Listed are 12 crystals that contain gold together with their basal-plane product of resistivity and mean free path and density of states near the Fermi level. The numbers come from calculations with PBEsol, run in the unnamed plane-wave code.

\begin{tabular}{lrr}
\hline
crystal & basal-plane product of resistivity and mean free path (×10⁻¹⁶ Ω m²) & DOS within 0.2 eV of the Fermi level (states/eV per atom) \\
\hline
NbAu3 (P4/mmm) & 7.244 & 0.55 \\
CuAuPd2Sn (P3m1) & 9.493 & 0.44 \\
GaAuPdSb (P3m1) & 11.731 & 0.34 \\
Au3Pt (I4/mmm) & 11.267 & 0.34 \\
In2Au (P4/mmm) & 11.714 & 0.34 \\
In4AuPd (P4/mmm) & 10.452 & 0.33 \\
Ag2AuSb (P3m1) & 8.508 & 0.33 \\
InAu3 (I4/mmm) & 9.662 & 0.30 \\
Na2Au (I4/mcm) & 23.715 & 0.30 \\
LaAu2Ge2 (I4/mmm) & 19.275 & 0.29 \\
CdAu (NiAs type) & 11.808 & 0.27 \\
NaAu2 (P6/mmm) & 13.513 & 0.25 \\
\hline
\end{tabular}

The largest basal-plane product of resistivity and mean free path in the table belongs to Na2Au, at 23.715 ×10⁻¹⁶ Ω m². At the other end, NbAu3 has the smallest basal-plane product of resistivity and mean free path, at 7.244 ×10⁻¹⁶ Ω m². Crystals with a larger basal-plane product of resistivity and mean free path tend to have a lower density of states near the Fermi level, though the trend has exceptions. GaAuPdSb runs against this trend. Its basal-plane product of resistivity and mean free path is larger than that of InAu3 (11.731 ×10⁻¹⁶ Ω m² against 9.662 ×10⁻¹⁶ Ω m²), yet its density of states near the Fermi level is higher (0.34 states/eV per atom against 0.30 states/eV per atom). The basal-plane product of resistivity and mean free path barely separates CuAuPd2Sn from InAu3, 9.493 ×10⁻¹⁶ Ω m² against 9.662 ×10⁻¹⁶ Ω m², while the density of states near the Fermi level does: 0.44 states/eV per atom for CuAuPd2Sn and 0.30 states/eV per atom for InAu3.